Calculations with r2SCAN in GPAW give the minimum direct gap, surface energy relative to the bulk and H2 and electron affinity of the 6 films with (11-20) faces listed here.

| crystal | crystal structure | film | minimum direct gap (eV) | surface energy against bulk and H2 (J/m²) | electron affinity (eV) |
|---|---|---|---|---|---|
| Si5Sn(11-20) | P3m1 | 4.0 Å, H-capped | 2.313 | 0.1 | 2.903 |
| Si4GeSn(11-20) | P3m1 | 6.1 Å, H-capped | 1.682 | 0.1 | 3.246 |
| Si2Ge(11-20) | P3m1 | 7.8 Å, H-capped | 1.459 | 0.2 | 3.312 |
| Si3Ge2Sn(11-20) | P3m1 | 4.0 Å, H-capped | 2.308 | 0.2 | 2.839 |
| SiGe(11-20) | wurtzite | 11.9 Å, H-capped | 1.833 | 0.3 | 3.174 |
| SiSn(11-20) | wurtzite | 8.5 Å, H-capped | 2.025 | 0.3 | 3.136 |

Crystals with a larger electron affinity tend to have a smaller minimum direct gap. The trend does not hold everywhere. Compared with Si3Ge2Sn(11-20), Si5Sn(11-20) has a larger electron affinity (2.903 eV against 2.839 eV), but its minimum direct gap is larger (2.313 eV against 2.308 eV). The largest electron affinity in the table belongs to Si2Ge(11-20) (3.312 eV), the smallest to Si3Ge2Sn(11-20) (2.839 eV).